**Table of lattice parameter a and Fermi velocity for crystals with the rock-salt structure**

For 12 crystals with the rock-salt structure, lattice parameter a and Fermi velocity were calculated with AM05 in VASP and are given in the table.

| crystal | a (Å) | mean Fermi velocity (×10⁵ m/s) |
|---|---|---|
| AgF | 4.9140 | 2.108 |
| AlTe | 5.7840 | 10.295 |
| TiP | 4.9226 | 5.275 |
| TiN | 4.2065 | 7.308 |
| FeTe | 5.3165 | 2.213 |
| MoC | 4.3243 | 6.081 |
| TiAs | 5.1177 | 4.498 |
| ZrC | 4.6660 | 5.610 |
| YS | 5.4608 | 8.923 |
| GaTe | 5.8029 | 11.834 |
| TaN | 4.3715 | 9.738 |
| CdTe | 6.0161 | 5.715 |

The lattice parameter a and the Fermi velocity did not follow each other in any clear way here.